For 12 crystals that contain indium, the volume per atom and density were calculated with MACE-MPA-0, using MACE. The results are given in the table below. The mean atomic mass follows from the chemical formula alone and is not a result of the calculations.

| crystal | mean atomic mass (u) | volume per atom (Å³) | density (g/cm³) |
|---|---|---|---|
| GaInCuO4 (R3m) | 44.58 | 12.04 | 6.1 |
| AlInCu2O4 (P-6m2) | 41.61 | 12.26 | 5.6 |
| AlGaInN3 (Cmc2_1) | 42.26 | 12.60 | 5.6 |
| GaInCdO4 (Imma) | 51.56 | 13.13 | 6.5 |
| InFe5 (Cmmm) | 65.67 | 13.31 | 8.2 |
| InAgO2 (R3m) | 63.67 | 14.75 | 7.2 |
| Ba3In2O6 (I4/mmm) | 67.06 | 18.11 | 6.1 |
| Al2GaInAs3N (Amm2) | 59.66 | 21.25 | 4.7 |
| ScInCu2S4 (I-4) | 51.89 | 21.66 | 4.0 |
| Al2Ga2InAs5 (Cm) | 68.28 | 24.62 | 4.6 |
| In6As5N (P31m) | 89.79 | 26.71 | 5.6 |
| In4TeSe2S (Cm) | 97.11 | 30.40 | 5.3 |

The table shows a tendency for the mean atomic mass to be higher in crystals whose volume per atom is larger. An exception is found in ScInCu2S4 and InFe5: although the volume per atom of ScInCu2S4 is larger (21.66 Å³ against 13.31 Å³), its mean atomic mass is lower than that of InFe5 (51.89 u against 65.67 u). The largest volume per atom in the table belongs to In4TeSe2S, at 30.40 Å³, and the smallest to GaInCuO4, at 12.04 Å³. The 3 crystals that contain arsenic have a mean volume per atom of 24.19 Å³, while the others have a mean of 16.47 Å³.